The table lists density of states near the Fermi level and outward shift of the neighbours for 12 point defects in crystals that contain titanium. We compute every value with PBE, running VASP.

```
crystal     crystal structure                                                                defect  DOS within 0.4 eV of the Fermi level (states/eV per atom)  mean outward shift of neighbours (Å)
Ti2TaNbRu4             P4/mmm                                   Ru-on-Ta antisite, cell of 32 atoms                                                      0.785                                  0.11
Zr3Ti2N5                 R-3m                             N vacancy (site 1 of 3), cell of 39 atoms                                                      0.390                                  0.07
HfTiSi4                  P2/c                                          Ti vacancy, cell of 23 atoms                                                      0.431                                 -0.04
ScTi3N4                 Pm-3m                   N vacancy (next to 2 Sc and 4 Ti), cell of 31 atoms                                                      0.401                                  0.08
HfTi3CN3                  R3m                                   Ti-on-Hf antisite, cell of 32 atoms                                                      0.379                                 -0.03
Ti2TaAl8Ru               Amm2      Al vacancy (next to 6 Al, 2 Ru, 1 Ta and 3 Ti), cell of 35 atoms                                                      0.531                                 -0.03
TiBeB                   P-6m2                                          Ti vacancy, cell of 23 atoms                                                      0.488                                 -0.02
HfTiCN                 P4/mmm  N vacancy, +0.5% biaxial strain in the (001) plane, cell of 31 atoms                                                      0.304                                  0.07
TiIrO4                   Cmmm                   O vacancy (next to 2 Ir and 1 Ti), cell of 23 atoms                                                      0.447                                 -0.03
TiNb3Al2C2               P3m1                            Nb vacancy (site 2 of 3), cell of 31 atoms                                                      0.354                                  0.05
Ti                        fcc                                          Ti vacancy, cell of 26 atoms                                                      1.647                                  0.05
Ti3TaN4                 P-3m1                     Ta-on-Ti antisite (site 2 of 2), cell of 32 atoms                                                      0.639                                  0.02
```

The Ti vacancy in Ti has the highest density of states near the Fermi level in the table, 1.647 states/eV per atom, and the N vacancy in HfTiCN has the lowest, 0.304 states/eV per atom. Knowing the outward shift of the neighbours of a crystal here tells us little about its density of states near the Fermi level.